## Crystals that contain selenium: density of states near the Fermi level, formation energy and density

The table lists the density of states near the Fermi level, formation energy and density of 9 crystals that contain selenium, as calculated with rev-vdW-DF2 in VASP.

```
crystal,structure,DOS within 0.2 eV of the Fermi level (states/eV per atom),formation energy (eV/atom),density (g/cm³)
TiSnSe2S2,Cm,0.24,-0.80,4.668
InFeTeSe,P3m1,0.76,-0.11,6.152
Hg3SnTeSe3,P4mm,0.37,-0.16,8.713
GaSe,NiAs type,0.30,-0.37,5.828
GaSe,rock salt,0.43,-0.40,5.919
HfNbSnSe6,P3m1,0.31,-0.81,6.576
Hf2SnTe2Se4,P3m1,0.16,-0.83,7.171
TiSn2Se6,C2/m,0.33,-0.56,5.676
VSnSe2S2,Pm,0.46,-0.57,4.941
```

Crystals with a higher formation energy tend to have a higher density of states near the Fermi level as well. Against this trend, the density of states near the Fermi level of GaSe (NiAs type) (0.30 states/eV per atom) is lower than that of VSnSe2S2 (0.46 states/eV per atom), even though the formation energy of GaSe (NiAs type) (-0.37 eV/atom) is higher than that of VSnSe2S2 (-0.57 eV/atom). A mean density of states near the Fermi level of 0.31 states/eV per atom is found for the 6 crystals that contain tin, compared with 0.50 states/eV per atom for the remainder.